## Comparing single layers by work function and density of states near the Fermi level

Using PySCF and PBEsol, we calculated the work function and density of states near the Fermi level for 9 single layers, and the table shows the results. The crystal structures were relaxed beforehand with PBE+D3(BJ), a different method from the one used for these values.

\begin{tabular}{lrr}
\hline
crystal & work function (eV) & DOS within 0.2 eV of the Fermi level (states/eV per atom) \\
\hline
NbS2 & 5.4 & 0.581 \\
NbSe2 & 5.6 & 0.855 \\
Ge2P2Te & 5.0 & 0.362 \\
WMoTe4 & 4.5 & 0.184 \\
TaWTe4 & 4.8 & 0.652 \\
NbSnS4 & 5.8 & 0.448 \\
VS2 & 6.0 & 0.466 \\
HfNbSe4 & 5.1 & 0.415 \\
TiSnSe2S2 & 5.9 & 0.223 \\
\hline
\end{tabular}

In this set, the density of states near the Fermi level does not follow the work function in any obvious way. On average, the work function is 4.8 eV for the 3 crystals that contain tellurium and 5.6 eV for the others. Of all the crystals here, VS2 has the largest work function (6.0 eV) and WMoTe4 the smallest (4.5 eV).